I used CP2K 2026.2 with PBEsol to calculate the band gaps for 10 crystals of space group I2_12_12_1. The table gives the values I obtained. The crystal structures used here had already been relaxed with r2SCAN. Unlike the other columns, the mean atomic mass comes from the formula and not from the calculations.

<table>
<tr><th>crystal</th><th>mean atomic mass (u)</th><th>band gap (eV)</th></tr>
<tr><td>AlAuSeS</td><td>84</td><td>0.7</td></tr>
<tr><td>LaHfNO2</td><td>73</td><td>2.3</td></tr>
<tr><td>ZnSnAsP</td><td>72</td><td>0.3</td></tr>
<tr><td>MgSnAsP</td><td>62</td><td>0.9</td></tr>
<tr><td>AlAgSeS</td><td>61</td><td>1.4</td></tr>
<tr><td>LaZrNO2</td><td>55</td><td>2.1</td></tr>
<tr><td>LaGeNO2</td><td>52</td><td>0.0</td></tr>
<tr><td>AlCuSeS</td><td>50</td><td>1.2</td></tr>
<tr><td>AlBAs2</td><td>47</td><td>0.8</td></tr>
<tr><td>LaTiNO2</td><td>47</td><td>1.2</td></tr>
</table>

For these crystals, knowing the band gap does not tell me much about the mean atomic mass. The band gap ranges from 0.0 eV for LaGeNO2 to 2.3 eV for LaHfNO2.

I should mention that PBEsol usually gives band gaps that are smaller than the measured values.